Data set: density and mean nearest-neighbour distance of crystals of four elements

We calculate the density and mean nearest-neighbour distance of 11 crystals of four elements with PET-MAD-S 1.6+D3(BJ), running UPET, and collect the results in this table. The mean atomic mass does not come from the calculations. It follows directly from the formula.

```
crystal     structure  density (g/cm³)  mean nearest-neighbour distance (Å)  mean atomic mass (u)
AlGa2BN4         Amm2              5.1                                 1.74                  29.2
YSc2Al2N5        C2/m              4.7                                 2.12                  30.3
Al4GaAsP4         R3m              3.0                                 2.36                  37.6
Al2Ga3AsP4         Cm              3.7                                 2.36                  46.2
Al4SbAs2P        Amm2              3.6                                 2.44                  51.3
Sr2H3Se6N       P-62m              4.3                                 1.88                  55.5
AlGaSbP          P3m1              4.3                                 2.44                  62.4
ZrSnSe2S2        P3m1              4.9                                 2.62                  72.0
GaInAsP        Pmn2_1              5.1                                 2.42                  72.6
InBiTeSe2         R3m              7.0                                 2.87                 121.9
Bi2TeSeS          R3m              7.4                                 2.95                 131.3
```

In most cases, a crystal whose mean atomic mass is higher also has a larger mean nearest-neighbour distance. The tendency does not hold for Sr2H3Se6N and Al4GaAsP4. Although Sr2H3Se6N has a higher mean atomic mass (55.5 u, against 37.6 u for Al4GaAsP4), its mean nearest-neighbour distance of 1.88 Å is smaller than the 2.36 Å of Al4GaAsP4. The mean nearest-neighbour distance ranges from 1.74 Å for AlGa2BN4 to 2.95 Å for Bi2TeSeS.